# Results for crystals that contain selenium: shear modulus and volume per atom

Below are calculated values of the shear modulus and volume per atom for 6 crystals that contain selenium. The method is PET-OMat-S+D3(BJ), and the program is UPET 0.3.1.

| crystal | shear modulus (GPa) | volume per atom (Å³) |
|---|---|---|
| W2Te3Se (P-3m1) | 33.8 | 23.27 |
| Ga6In6TeSe5S6 (P31m) | 15.2 | 25.78 |
| GaSe (P6_3mc) | 18.2 | 24.53 |
| Zr2Sn3Se5S5 (P3m1) | 20.9 | 23.85 |
| Ca6SeS5 (P-62m) | 37.8 | 23.19 |
| InSb3Te3Se3 (Pm) | 19.0 | 28.51 |

The volume per atom is largest for InSb3Te3Se3, with 28.51 Å³. It is smallest for Ca6SeS5, with 23.19 Å³. Most crystals with a larger volume per atom have a lower shear modulus. The rule is not strict. The tendency fails for InSb3Te3Se3 and Ga6In6TeSe5S6. Of the two, InSb3Te3Se3 has the larger volume per atom, with 28.51 Å³ against 25.78 Å³. But the shear modulus of InSb3Te3Se3 is higher: 19.0 GPa against 15.2 GPa. The 3 crystals that contain tellurium have a mean volume per atom of 25.85 Å³. For the others, the mean is 23.86 Å³.